Calculated change in volume per atom and distance to the site's neighbours for point defects in crystals that contain sulfur

For 10 point defects in crystals that contain sulfur, change in volume per atom and distance to the site's neighbours were computed using PET-OMat-S+D3(BJ) in UPET, and the results are collected below.

\begin{tabular}{lrrrr}
\hline
crystal & crystal structure & defect & change in volume (\%) & mean distance to neighbours (Å) \\
\hline
La4Te3S3 & R3m & I-doped, cell of 30 atoms & -0.34 & 3.2176 \\
ZrHfTiS6 & P3m1 & Sb-doped, cell of 36 atoms & 0.55 & 2.8053 \\
ZrHf2Se4S2 & Cm & Br-doped, cell of 27 atoms & 0.73 & 2.7990 \\
ZrPtS4 & P3m1 & Bi-doped, cell of 24 atoms & 0.60 & 2.6978 \\
PtSn2Se2S4 & P3m1 & 25\% Sb & 0.06 & 2.6296 \\
SnSeS & P3m1 & P-doped, +0.75\% biaxial strain in the (0001) plane, cell of 27 atoms & -3.03 & 2.5873 \\
Mo2SeS3 & P-3m1 & P-doped, cell of 36 atoms & -0.29 & 2.4307 \\
Al4Se3S & P3m1 & Si-doped, cell of 32 atoms & -0.92 & 2.4064 \\
GaInCu2S4 & I-4 & Mn-doped, cell of 32 atoms & 1.20 & 2.3678 \\
Sc2SO2 & P6\_3/mmc & 8.33\% Ti & -0.95 & 2.0384 \\
\hline
\end{tabular}

The change in volume per atom and the distance to the site's neighbours do not follow each other in any clear way here. Splitting the table, the 3 crystals that contain zirconium give a mean change in volume per atom of 0.63 %, and the remaining ones −0.61 %.